## Crystals of space group Cm that contain arsenic: mean nearest-neighbour distance and density

Below are the mean nearest-neighbour distance and density of 11 crystals of space group Cm that contain arsenic. None of these numbers are measured. They come from PET-MAD-S 1.6+D3(BJ) calculations done in UPET 0.3.1. Keep in mind that the average atomic mass is simply worked out from the formula and involves no calculation of the crystal.

```json
[
  {"crystal": "GaB2AsN2", "mean atomic mass (u)": 32.38, "mean nearest-neighbour distance (Å)": 1.71, "density (g/cm³)": 5.413},
  {"crystal": "Al6SbAsP4", "mean atomic mass (u)": 40.21, "mean nearest-neighbour distance (Å)": 2.39, "density (g/cm³)": 3.045},
  {"crystal": "Al3SbAsP", "mean atomic mass (u)": 51.43, "mean nearest-neighbour distance (Å)": 2.43, "density (g/cm³)": 3.603},
  {"crystal": "Al6Sb3AsP2", "mean atomic mass (u)": 55.34, "mean nearest-neighbour distance (Å)": 2.46, "density (g/cm³)": 3.696},
  {"crystal": "Al2In4AsPN4", "mean atomic mass (u)": 56.26, "mean nearest-neighbour distance (Å)": 2.08, "density (g/cm³)": 5.503},
  {"crystal": "GaAlAs2", "mean atomic mass (u)": 61.64, "mean nearest-neighbour distance (Å)": 2.44, "density (g/cm³)": 4.545},
  {"crystal": "Ga3SbAsP", "mean atomic mass (u)": 72.80, "mean nearest-neighbour distance (Å)": 2.42, "density (g/cm³)": 5.179},
  {"crystal": "AsPI4N2", "mean atomic mass (u)": 80.19, "mean nearest-neighbour distance (Å)": 2.06, "density (g/cm³)": 3.879},
  {"crystal": "AlIn3As4", "mean atomic mass (u)": 83.89, "mean nearest-neighbour distance (Å)": 2.53, "density (g/cm³)": 5.253},
  {"crystal": "In3SbAsP", "mean atomic mass (u)": 95.35, "mean nearest-neighbour distance (Å)": 2.61, "density (g/cm³)": 5.461},
  {"crystal": "BiSb2AsTe5Se", "mean atomic mass (u)": 124.44, "mean nearest-neighbour distance (Å)": 2.90, "density (g/cm³)": 6.596}
]
```

Crystals with a higher mean atomic mass tend to have a larger mean nearest-neighbour distance as well, though this is a tendency rather than a strict rule. An example that does not fit is AsPI4N2 against Al3SbAsP: 80.19 u against 51.43 u in mean atomic mass, but 2.06 Å against 2.43 Å in mean nearest-neighbour distance, so the mean nearest-neighbour distance of AsPI4N2 is smaller. Along Al3SbAsP 2.43 Å, Ga3SbAsP 2.42 Å, In3SbAsP 2.61 Å, where one element goes down the group, the mean nearest-neighbour distance is not monotonic.